Using GPAW with r2SCAN, the maximum gap near the Fermi level and defect formation energy were calculated for 13 point defects in crystals that contain titanium, and the table below presents them side by side.

| crystal | crystal structure | defect | max. gap near the Fermi level (eV) | defect formation energy (eV) |
|---|---|---|---|---|
| TiPtSn | half-Heusler | Sn vacancy, cell of 23 atoms | 0.34 | 4.37 |
| Ti4PdPt3Ge4 | P-43m | Pd-on-Ge antisite, cell of 24 atoms | 0.36 | 2.52 |
| Ti2Pt2SiGe | R3m | Ge-on-Ti antisite (site 1 of 2), cell of 24 atoms | 0.43 | 2.62 |
| TiSn3S8 | R-3m | Ti interstitial, cell of 25 atoms | 0.73 | -2.23 |
| TiSiC2 | P3m1 | Ti-on-Si antisite (site 1 of 2), cell of 32 atoms | 1.26 | 0.23 |
| TiO2 | P2_1/c | Ti vacancy, cell of 23 atoms | 1.28 | 15.38 |
| ZrTi3O8 | Cmmm | Ti vacancy (site 2 of 2), cell of 23 atoms | 1.69 | 16.23 |
| Ba2SrTi3O9 | Amm2 | Ti vacancy (site 1 of 2), cell of 29 atoms | 1.91 | 15.77 |
| BaCaTi2O6 | Amm2 | Ti vacancy, cell of 29 atoms | 2.03 | 12.63 |
| BaSr7Ti8O24 | Pm-3m | Sr vacancy (site 3 of 3), cell of 39 atoms | 2.40 | 9.64 |
| TiSiO4 | C2/m | O vacancy (next to 3 Si), cell of 35 atoms | 3.09 | 3.56 |
| BaTiSi3O9 | P-6c2 | Ti interstitial, cell of 29 atoms | 3.33 | 3.14 |
| MgTiO3 | C2/m | Mg interstitial, cell of 31 atoms | 4.13 | 1.68 |

The Ti vacancy in ZrTi3O8 stands out with a defect formation energy of 16.23 eV, the highest in the table, while the defect formation energy of the Ti interstitial in TiSn3S8, at -2.23 eV, is the lowest. No clear trend emerges when the maximum gap near the Fermi level is set against the defect formation energy for the crystals listed here. A mean defect formation energy of 9.75 eV is found for the 8 crystals that contain oxygen, against 1.50 eV for all the rest.

The defects considered here are neutral, and their energies refer to atoms exchanged with the pure elements.